Listed below are the maximum zone-centre phonon frequency without LO shift and band gap of 17 crystals that contain bromine. All values were calculated with AM05 in SIESTA.

\begin{tabular}{lrrr}
\hline
crystal & structure & max. phonon at Γ, no LO shift (cm⁻¹) & band gap (eV) \\
\hline
SrBr2 & rutile & 139 & 4.76 \\
CaBr2 & rutile & 202 & 4.36 \\
RbZn2BBr2O3 & R32 & 1267 & 4.03 \\
RbCaIBr2 & Pmma & 213 & 3.77 \\
NaCaLaBr6 & P312 & 172 & 3.70 \\
KCaIBr2 & Pmma & 216 & 3.64 \\
KBaI2Br & P4/mmm & 154 & 3.57 \\
PbBr2 & rutile & 145 & 2.56 \\
KLaBrN & R3m & 368 & 2.19 \\
TlCu2Br3 & Cmcm & 217 & 2.07 \\
NaCu2Br3 & Cmcm & 217 & 1.86 \\
SnBr2 & rutile & 144 & 1.60 \\
Ag2SnBr4Cl2 & I4/mmm & 323 & 1.07 \\
CuBr & wurtzite & 177 & 1.00 \\
AgBr & rock salt & 83 & 0.88 \\
KGeI2Br & P4/mmm & 74 & 0.22 \\
FeBr2 & rutile & 201 & 0.00 \\
\hline
\end{tabular}

The band gap ranges from 0.00 eV for FeBr2 to 4.76 eV for SrBr2. For these crystals, maximum zone-centre phonon frequency without LO shift and band gap are not clearly related. With almost equal maximum zone-centre phonon frequency without LO shift (213 cm⁻¹ vs. 217 cm⁻¹), RbCaIBr2 and NaCu2Br3 still differ clearly in band gap (3.77 eV vs. 1.86 eV). With AM05, band gaps usually come out smaller than in measurements.